The table below holds 11 point defects in crystals that contain selenium. Its columns give the distance to the site's neighbours and change in volume per atom. The values come from calculations with PET-OMat-S in UPET.

```
crystal      crystal structure                                             defect  mean distance to neighbours (Å)  change in volume (%)
Mn3CdSe4                  P3m1   25% Bi, +2.4% biaxial strain in the (0001) plane                             2.82                  5.35
InCuSe2                  I-42d                                           12.5% Sn                             2.73                  0.70
RbCa2AsSe                I-4m2                          P-doped, cell of 25 atoms                             2.75                 -0.02
GaCuSe2                  I-42d  6.25% As, +1.2% biaxial strain in the (001) plane                             2.38                 -0.09
ZnSnSeC             I2_12_12_1                                           12.5% As                             2.57                 -0.22
ZnCdSe2                   P3m1                          P-doped, cell of 36 atoms                             2.43                 -0.41
Sn2TeSe                   R-3m                          S-doped, cell of 28 atoms                             2.98                 -0.69
FeSe                 NiAs type                                           6.25% As                             2.52                 -0.72
Mg3ZnCd2Se6                 Cm                                            16.7% P                             2.57                 -1.00
Cd3Te2Se                  P31m                                           8.33% As                             2.60                 -1.18
Cu4Te3Se                 P-6m2                         As-doped, cell of 32 atoms                             2.62                 -1.32
```

The change in volume per atom and the distance to the site's neighbours show no clear relation in this table. Mn3CdSe4 with 25% Bi has the largest change in volume per atom here, 5.35 %. As-doped Cu4Te3Se has the smallest, -1.32 %.